### Films that contain silicon: work function and density of states near the Fermi level

Calculated with PBE in GPAW 26.7.0 with local orbitals, the work function and density of states near the Fermi level of 10 films that contain silicon are collected in the table below. All calculations start from structures previously relaxed with PBEsol.

| crystal | crystal structure | film | work function (eV) | DOS within 0.2 eV of the Fermi level (states/eV per atom) |
|---|---|---|---|---|
| Si3C(11-20) | R3m | 5.1 Å | 4.9 | 0.353 |
| Si2GeC(11-20) | P3m1 | 5.1 Å | 4.9 | 0.460 |
| CoIrSi4(11-20) | R-3m | 7.7 Å | 4.8 | 0.497 |
| PdPt4Si2Ge(010) | – | 12 Å, Pd at the surface | 4.8 | 0.312 |
| WMoSi4(100) | C2/m | 15.7 Å | 4.5 | 0.289 |
| Pt4Si2GeSn(010) | – | 12 Å, Sn at the surface | 4.4 | 0.410 |
| HfTiSi3Ge(100) | C2 | 8.6 Å | 4.1 | 0.460 |
| Pt4Si2GePb(010) | – | 12 Å, Pb at the surface | 4.1 | 0.398 |
| Si2C(001) | Fd-3m | 10.1 Å | 3.9 | 0.349 |
| TiSi(010) | Cmmm | 22.7 Å | 3.6 | 0.599 |

In this table, the density of states near the Fermi level and the work function show no clear relation. Nearly equal in density of states near the Fermi level, at 0.353 states/eV per atom and 0.349 states/eV per atom, Si3C(11-20) and Si2C(001) still differ clearly in work function, at 4.9 eV and 3.9 eV.